Calculated surface energy and mean nearest-neighbour distance of films that contain zirconium

The table below lists the surface energy and mean nearest-neighbour distance of 9 films that contain zirconium. All values were calculated with rigid-ion Morse in LAMMPS 22 Jul 2025.

```
crystal         crystal structure    film  surface energy (J/m²)  mean nearest-neighbour distance (Å)
ZrO2(100)                  P2_1/c  10.1 Å                   2.67                               2.0933
Li2MgZrO4(100)              I-4m2   8.4 Å                   1.35                               2.0607
ZrTiO4(110)                  C2/m   7.3 Å                   1.51                               1.9165
Sr2ZrSnO6(100)             P4/mbm  11.6 Å                   1.76                               2.1326
ZrTi3O8(010)                 Cmmm  10.0 Å                   1.85                               1.9208
ZrSiO4(110)              I4_1/amd   7.1 Å                   2.28                               1.6952
BaSrZr2O6(100)              I-42m   5.9 Å                   1.78                               2.1518
ZrGeO4(100)                  Cmmm  13.1 Å                   2.29                               1.9110
MgZr2O5(001)                 Cmcm   5.2 Å                   2.56                               1.9975
```

For the crystals listed, surface energy and mean nearest-neighbour distance appear to be unrelated. The surface energy ranges from 1.35 J/m² for Li2MgZrO4(100) to 2.67 J/m² for ZrO2(100).